## Calculated maximum zone-centre phonon frequency without LO shift, minimum optical phonon frequency and mean nearest-neighbour distance for crystals of three elements

For 15 crystals of three elements, the maximum zone-centre phonon frequency without LO shift, minimum optical phonon frequency and mean nearest-neighbour distance were calculated with PET-MAD-S 1.6 using UPET 0.3.1, and the results are collected in the table. Unlike the other columns, the mean atomic mass did not come from the calculations. It followed directly from the formula.

| crystal | structure | max. phonon at Γ, no LO shift (cm⁻¹) | mean atomic mass (u) | min. optical phonon at Γ (cm⁻¹) | mean nearest-neighbour distance (Å) |
|---|---|---|---|---|---|
| TaMoN2 | C2/m | 560.6 | 76.2 | 93 | 2.1807 |
| AlGa4P5 | I-4m2 | 458.4 | 46.1 | 77 | 2.3613 |
| TiTaNb2 | Heusler | 211.8 | 103.7 | 127 | 2.8543 |
| Ag2HgSi | F-43m | 103.0 | 111.1 | -95 | 2.8899 |
| InAuSn2 | P4/mmm | 128.1 | 137.3 | -31 | 3.2029 |
| Al2CuAg | P-6m2 | 286.8 | 56.3 | 67 | 2.6229 |
| WMo3N4 | P-6m2 | 610.2 | 66.0 | 97 | 2.1504 |
| Ta3VC2 | P3m1 | 628.3 | 103.0 | 54 | 2.1407 |
| ScGa2N3 | Cm | 713.1 | 37.7 | 120 | 1.9650 |
| WMo2Se9 | P-3m1 | 302.5 | 90.5 | -61 | 2.4379 |
| Cs2SnF6 | Fm-3m | 551.7 | 55.4 | 69 | 2.2601 |
| ZrTaSi2 | R-3m | 375.3 | 82.1 | 146 | 2.5887 |
| Al2CuRu | Cmmm | 436.9 | 54.6 | 104 | 2.5543 |
| CdAuSn2 | P-3m1 | 141.3 | 136.7 | 39 | 2.8509 |
| ZrSi2C3 | P6_3mc | 860.1 | 30.6 | 27 | 1.9312 |

A higher maximum zone-centre phonon frequency without LO shift tended to go with a smaller mean nearest-neighbour distance in this set. Against this tendency, TiTaNb2 had a higher maximum zone-centre phonon frequency without LO shift than CdAuSn2 (211.8 cm⁻¹ against 141.3 cm⁻¹) but a mean nearest-neighbour distance that was larger (2.8543 Å against 2.8509 Å). In this set, the mean nearest-neighbour distance was largest for InAuSn2, with 3.2029 Å, and smallest for ZrSi2C3, with 1.9312 Å.

The phonon frequencies were tabulated with imaginary modes given a negative sign. Where one appeared, we concluded that the structure was not stable as it stood.